Crystals with the hcp structure, calculated lattice parameter a, Fermi velocity and density of states near the Fermi level

The table lists lattice parameter a, Fermi velocity and density of states near the Fermi level for 7 crystals with the hcp structure. All values were calculated at the r2SCAN level with GPAW.

```
crystal,a (Å),mean Fermi velocity (×10⁵ m/s),DOS within 0.2 eV of the Fermi level (states/eV per atom)
La,3.821,3.59,1.89
W,2.758,5.43,0.86
Cs,5.642,6.00,1.16
Cd,2.965,15.13,0.20
Ge,2.920,15.25,0.41
Mo,2.741,5.39,1.19
Au,2.920,13.68,0.29
```

The Fermi velocity does not follow the lattice parameter a in any obvious way. Cs has the largest lattice parameter a here (5.642 Å). Mo has the smallest (2.741 Å).